Minimum direct gaps of crystals of space group P4/mmm

We begin with a table of 16 crystals of space group P4/mmm and their minimum direct gaps. The values come from calculations with HSE06@PBE, carried out in GPAW. Before these calculations, the structures had been relaxed with another method, PBE. The mean atomic mass in the table is not a result of the calculations. It follows directly from the formula.

| crystal | minimum direct gap (eV) | mean atomic mass (u) |
|---|---|---|
| Ca3BN3 | 1.597 | 24.72 |
| Na6IClO2 | 3.467 | 33.23 |
| Na6IBrO2 | 3.385 | 37.67 |
| BaZrAl2O6 | 4.032 | 37.85 |
| BaMgF4 | 7.449 | 39.60 |
| BaCaF4 | 8.544 | 42.23 |
| BaSrF4 | 8.634 | 50.16 |
| BaCdF4 | 6.001 | 54.29 |
| Ba2TaAlO6 | 3.200 | 57.86 |
| CaSn2PbO6 | 3.901 | 58.07 |
| SrSn2PbO6 | 3.639 | 62.82 |
| Ba2TaInO6 | 3.862 | 66.64 |
| BaSn3Pb2O9 | 2.675 | 70.12 |
| Ba3MgP2O | 1.273 | 73.46 |
| Cs2SrPbCl6 | 3.482 | 77.33 |
| Cs4RbI3Br2 | 4.598 | 115.76 |

- The minimum direct gap of BaSrF4, 8.634 eV, is the largest in the table, while that of Ba3MgP2O, 1.273 eV, is the smallest.
- If we compare the mean atomic mass with the minimum direct gap, no clear pattern appears in this set of crystals.
- A clear trend appears in BaMgF4 7.449 eV, BaCaF4 8.544 eV, BaSrF4 8.634 eV, where only one element changes down a group: the minimum direct gap increases from each crystal to the next.
- The mean minimum direct gap is 7.657 eV for the 4 crystals that contain fluorine, and 3.259 eV for those that do not.